**Notes on films that contain silicon: work function and density of states near the Fermi level**

Each row is one of 9 films that contain silicon. The columns hold the work function and density of states near the Fermi level. We calculated them in CP2K with PBE. The crystal structures were relaxed beforehand with a different method, LDA.

```
crystal,crystal structure,film,work function (eV),DOS within 0.2 eV of the Fermi level (states/eV per atom)
CoNiSi4(11-20),R-3m,5.6 Å,5.002,0.57
PdPtSi2(010),Pmc2_1,17.8 Å,4.860,0.42
NiPtSi2(110),Pmc2_1,8.8 Å,4.815,0.36
Si4GeC(010),Imm2,7.3 Å,4.790,0.19
TiSi2(010),Fddd,10.2 Å,4.752,0.55
NiSi2(111),fluorite,9.3 Å,4.550,0.30
Ta2Si(101),I4/mcm,9.7 Å,4.106,0.80
Hf2Si(101),I4/mcm,10.0 Å,3.509,0.57
HfSi(100),Pnma,10.2 Å,2.748,0.49
```

Knowing the density of states near the Fermi level of a crystal in this table does not tell you much about its work function. The highest density of states near the Fermi level belongs to Ta2Si(101) (0.80 states/eV per atom). The lowest density of states near the Fermi level belongs to Si4GeC(010) (0.19 states/eV per atom).